Calculated volume per atom, formation energy and density of crystals that contain tellurium

We calculated the volume per atom, formation energy and density of 12 crystals that contain tellurium with SevenNet-0 in SevenNet 0.13.0, and the table summarizes the results. No calculation was needed for the mean atomic mass, since it follows from the formula.

| crystal | structure | volume per atom (Å³) | mean atomic mass (u) | formation energy (eV/atom) | density (g/cm³) |
|---|---|---|---|---|---|
| SrLaAgTeO6 | F-43m | 14.52 | 55.8 | -1.818 | 6.38 |
| ZnCdTeSe | I-4m2 | 29.68 | 96.1 | -0.558 | 5.38 |
| Zn4Te3Se | Pm-3m | 22.80 | 90.4 | -0.244 | 6.58 |
| KAlTe2 | P3m1 | 39.68 | 80.3 | -0.617 | 3.36 |
| Mg6TeSe5 | P3m1 | 28.11 | 55.7 | -1.182 | 3.29 |
| NaTe2O6 | Fd-3m | 15.76 | 41.6 | -1.102 | 4.38 |
| TeO2 | rutile | 14.77 | 53.2 | -0.867 | 5.98 |
| MgTe | rock salt | 26.68 | 76.0 | -0.826 | 4.73 |
| Ge2Sb2Te3S2 | Cm | 31.53 | 92.9 | -0.110 | 4.89 |
| TiTe | zinc blende | 32.47 | 87.7 | -0.042 | 4.49 |
| ZnCd3HgTe4Se | C222 | 33.72 | 119.3 | -0.448 | 5.87 |
| MgSn4Te2Se3 | Cm | 28.80 | 99.1 | -0.503 | 5.72 |

The formation energy and the mean atomic mass tend to go together in this table: a higher formation energy usually comes with a higher mean atomic mass. The trend does not hold for TiTe and MgSn4Te2Se3. The formation energy is -0.042 eV/atom for TiTe and -0.503 eV/atom for MgSn4Te2Se3, while the mean atomic mass is 87.7 u and 99.1 u respectively, so the mean atomic mass of TiTe is lower. Zn4Te3Se is a further exception. Its formation energy is higher than that of ZnCdTeSe (-0.244 eV/atom against -0.558 eV/atom), yet its mean atomic mass is lower than that of ZnCdTeSe (90.4 u against 96.1 u). Averaged over the 3 crystals that contain oxygen, the formation energy is -1.262 eV/atom. For the remaining crystals the mean is -0.503 eV/atom. TiTe has the highest formation energy in the table (-0.042 eV/atom), and SrLaAgTeO6 the lowest (-1.818 eV/atom).